## Gap between filled and empty levels and maximum shift of a host atom for oxygen interstitials in crystals that contain selenium

VASP 6.6.1 calculations with PBE+D3(BJ) give the gap between filled and empty levels and maximum shift of a host atom listed here for 11 oxygen interstitials in crystals that contain selenium.

| crystal | crystal structure | defect | gap between filled and empty levels (eV) | max. shift of a host atom (Å) |
|---|---|---|---|---|
| HfSnSe3S | P3m1 | O interstitial, cell of 25 atoms | 0.153 | 1.23 |
| Mo2SeS3 | P3m1 | O interstitial, cell of 25 atoms | 0.381 | 1.51 |
| W3MoSe8 | Pmm2 | O interstitial, cell of 25 atoms | 0.400 | 0.60 |
| InSe | P-6m2 | O interstitial, cell of 33 atoms | 0.413 | 0.47 |
| ZrHfSeS3 | P3m1 | O interstitial, cell of 25 atoms | 0.444 | 0.98 |
| GaIn3TeSe3 | P3m1 | O interstitial, cell of 33 atoms | 0.482 | 0.61 |
| TiSn3Se3S5 | P3m1 | O interstitial, cell of 37 atoms | 0.494 | 1.22 |
| HfSe2 | CdI2 type | O interstitial, cell of 28 atoms | 0.545 | 0.97 |
| W2Se3S | P3m1 | O interstitial, cell of 25 atoms | 0.696 | 0.10 |
| WMoSe4 | P-6m2 | O interstitial, cell of 25 atoms | 0.697 | 0.36 |
| WSe2 | P6_3/mmc | O interstitial, cell of 25 atoms | 0.776 | 0.10 |

The gap between filled and empty levels and the maximum shift of a host atom tend to move in opposite directions: a larger gap between filled and empty levels mostly comes with a smaller maximum shift of a host atom. The O interstitial in TiSn3Se3S5 does not fit this trend. Its gap between filled and empty levels is larger than that of the O interstitial in W3MoSe8 (0.494 eV against 0.400 eV), yet its maximum shift of a host atom is larger (1.22 Å against 0.60 Å). Among the 4 crystals that contain tungsten, the mean maximum shift of a host atom is 0.29 Å. Among the others it is 1.00 Å.